For 14 sheets that contain zirconium, the layer spacing and energy above the bulk were calculated with MACE-MPA-0+D3(BJ), using MACE, and are listed in the table.

| crystal | form | layer spacing (Å) | energy above the bulk (J/m²) |
|---|---|---|---|
| ZrHfN2Cl2 | 3 layers | 9.24 | 0.3 |
| ZrTe5 | 2 layers | 7.18 | 0.4 |
| ZrSe2 | 4 layers | 6.10 | 0.4 |
| Zr3HfSe8 | 3 layers | 6.07 | 0.4 |
| ZrHf4Se10 | 2 layers | 6.06 | 0.5 |
| ZrHf2Se6 | 3 layers | 6.05 | 0.5 |
| Zr2Se3S | 2 layers | 6.01 | 0.4 |
| ZrSn2Se3S3 | 2 layers | 5.95 | 0.4 |
| ZrSeS | 3 layers | 5.94 | 0.4 |
| ZrHfSe2S2 | 2 layers | 5.90 | 0.5 |
| ZrHf2Se2S4 | 2 layers | 5.80 | 0.4 |
| ZrHfS4 | 4 layers | 5.76 | 0.4 |
| ZrSnS4 | 2 layers | 5.67 | 0.4 |
| ZrSn3S8 | 2 layers | 5.58 | 0.4 |

The layer spacing is largest for ZrHfN2Cl2 and smallest for ZrSn3S8, with values of 9.24 Å and 5.58 Å. The layer spacing does not follow the energy above the bulk in any clear way across this set. The 8 crystals that contain sulfur have a mean layer spacing of 5.83 Å, while the others have a mean of 6.78 Å.